**Bulk modulus, linear thermal expansion coefficient at 300 K, density and heat capacity at 300 K of crystals that contain tellurium from calculation**

Calculations with PBEsol in VASP 6.6.1 supply the bulk modulus, linear thermal expansion coefficient at 300 K, density and heat capacity at 300 K of 6 crystals that contain tellurium, and the table collects the results.

| crystal | bulk modulus (GPa) | linear thermal expansion at 300 K (×10⁻⁶/K) | density (g/cm³) | isobaric heat capacity at 300 K (J/(K·mol of atoms)) |
|---|---|---|---|---|
| K8TeSe3 (Pm-3m) | 16.49 | 28 | 2.4 | 25.3 |
| Na2Te (antifluorite) | 20.20 | 27 | 3.0 | 24.9 |
| K3La2YTe6 (C2/m) | 27.78 | 18 | 4.7 | 25.0 |
| La4Te3S (Pm-3m) | 66.88 | 14 | 6.5 | 25.4 |
| CdCu2SiTe4 (I-42m) | 55.91 | 7 | 5.9 | 23.9 |
| Cd2HgTeS2 (P3m1) | 52.17 | 4 | 6.1 | 23.8 |

A general trend links the two properties, in that a higher bulk modulus usually comes with a higher density. CdCu2SiTe4 and Cd2HgTeS2 run against this tendency. CdCu2SiTe4 has the higher bulk modulus (55.91 GPa against 52.17 GPa), while its density of 5.9 g/cm³ is lower than the 6.1 g/cm³ of Cd2HgTeS2. The density ranges from 2.4 g/cm³ for K8TeSe3 up to 6.5 g/cm³ for La4Te3S, so these two crystals mark the lowest and the highest density in the table.